**Table of electron affinity, surface energy and minimum direct gap for films with (11-20) faces that contain chlorine**

For 6 films with (11-20) faces that contain chlorine, electron affinity, surface energy and minimum direct gap were calculated with PBE using the unnamed code. The results are listed below.

| crystal | crystal structure | film | electron affinity (eV) | surface energy (J/m²) | minimum direct gap (eV) |
|---|---|---|---|---|---|
| NaHClF(11-20) | R3m | 10.2 Å | 2.141 | 0.116 | 4.80 |
| NaCuCl2(11-20) | P3m1 | 4.1 Å | 2.444 | 0.056 | 2.01 |
| Li2ClF(11-20) | P3m1 | 7.1 Å | 1.672 | 0.024 | 5.61 |
| SrPbCl4(11-20) | R-3m | 10.0 Å | 2.724 | 0.163 | 4.16 |
| CsKPtBr3Cl3(11-20) | R3m | 15.0 Å | 4.963 | 0.071 | 1.68 |
| CaClF(11-20) | P6_3/mmc | 9.8 Å | 1.607 | 0.506 | 4.95 |

Electron affinity generally runs against minimum direct gap: crystals whose minimum direct gap is larger mostly have a smaller electron affinity. Li2ClF(11-20) and CaClF(11-20) run against this tendency. Li2ClF(11-20) has the larger minimum direct gap, 5.61 eV against 4.95 eV, yet its electron affinity is larger: 1.672 eV against 1.607 eV. The 3 entries that contain fluorine have an average minimum direct gap of 5.12 eV, compared with 2.62 eV for all other entries.